## Calculated densities of states near the Fermi level of crystals that contain chlorine

For 7 crystals that contain chlorine we ran r2SCAN calculations in VASP 6.6.1. The table shows the resulting densities of states near the Fermi level. Structure relaxation was done beforehand, using PBEsol. The mean atomic mass does not come out of the calculations but follows from the chemical formula.

```json
[
  {"crystal": "LiAg2Cl6 (P321)", "mean atomic mass (u)": 48.4, "DOS within 0.2 eV of the Fermi level (states/eV per atom)": 0.523},
  {"crystal": "KNaWCl6 (F-43m)", "mean atomic mass (u)": 51.0, "DOS within 0.2 eV of the Fermi level (states/eV per atom)": 1.042},
  {"crystal": "K2WCl6 (Fm-3m)", "mean atomic mass (u)": 52.7, "DOS within 0.2 eV of the Fermi level (states/eV per atom)": 1.082},
  {"crystal": "LaSmCl6 (P-6)", "mean atomic mass (u)": 62.7, "DOS within 0.2 eV of the Fermi level (states/eV per atom)": 0.677},
  {"crystal": "K2OsBr3Cl3 (Fmm2)", "mean atomic mass (u)": 68.3, "DOS within 0.2 eV of the Fermi level (states/eV per atom)": 0.338},
  {"crystal": "Au4BN2Cl (P4/mmm)", "mean atomic mass (u)": 107.8, "DOS within 0.2 eV of the Fermi level (states/eV per atom)": 0.147},
  {"crystal": "Hg2PCl (R3m)", "mean atomic mass (u)": 116.9, "DOS within 0.2 eV of the Fermi level (states/eV per atom)": 0.138}
]
```

K2WCl6 comes out on top in density of states near the Fermi level, at 1.082 states/eV per atom, while Hg2PCl sits at the bottom with 0.138 states/eV per atom. If you compare pairs of crystals, the one with the higher mean atomic mass mostly has the lower density of states near the Fermi level. Not every pair follows this. For K2WCl6 the mean atomic mass is 52.7 u and the density of states near the Fermi level is 1.082 states/eV per atom. For LiAg2Cl6 they are 48.4 u and 0.523 states/eV per atom. So the higher mean atomic mass here comes with the higher density of states near the Fermi level. Crystals that contain potassium (3 of them) have a mean density of states near the Fermi level of 0.821 states/eV per atom, whereas the other crystals average 0.371 states/eV per atom.